The following values are calculated, not measured: change in volume per atom, maximum gap near the Fermi level and substitution energy for 10 point defects in crystals that contain tantalum, obtained with PBE in the unnamed code.

```
crystal    crystal structure                      defect  change in volume (%)  max. gap near the Fermi level (eV)  substitution energy (eV)
TaNbO5                P2_1/m   F-doped, cell of 28 atoms                 0.151                               1.819                       0.2
TaNO                  P2_1/c   F-doped, cell of 24 atoms                 0.618                               1.910                       0.6
Lu2TaNbO8                 P2   F-doped, cell of 24 atoms                 3.326                               3.558                       1.0
ScTaO4                  C2/c  Zr-doped, cell of 24 atoms                 0.307                               3.672                       1.4
TaNb2N3                   Cm  Mo-doped, cell of 36 atoms                -0.410                               0.404                       1.7
ScTaPb2O6               Amm2  Sb-doped, cell of 30 atoms                -0.531                               2.470                       1.8
Ba2ScTaO6             P4/mmm  Cl-doped, cell of 40 atoms                 2.812                               1.455                       3.4
Ta2O5                   Cmmm  Cl-doped, cell of 28 atoms                 3.111                               2.429                       3.5
Li2TaNbO6                 R3  Cd-doped, cell of 40 atoms                 2.770                               3.116                       3.9
YTaO4                   P2_1   H-doped, cell of 24 atoms                 0.182                               3.147                       5.0
```

At the upper end of the maximum gap near the Fermi level values is Zr-doped ScTaO4 with 3.672 eV. At the lower end is Mo-doped TaNb2N3 with 0.404 eV. The change in volume per atom does not follow the maximum gap near the Fermi level in any recognisable pattern here. For Cd-doped Li2TaNbO6 the maximum gap near the Fermi level is 3.116 eV, and for H-doped YTaO4 it is 3.147 eV, so the two are close. Their changes in volume per atom, however, are 2.770 % and 0.182 %.

All defects considered are neutral. Their energies are given for atoms exchanged with the pure elements.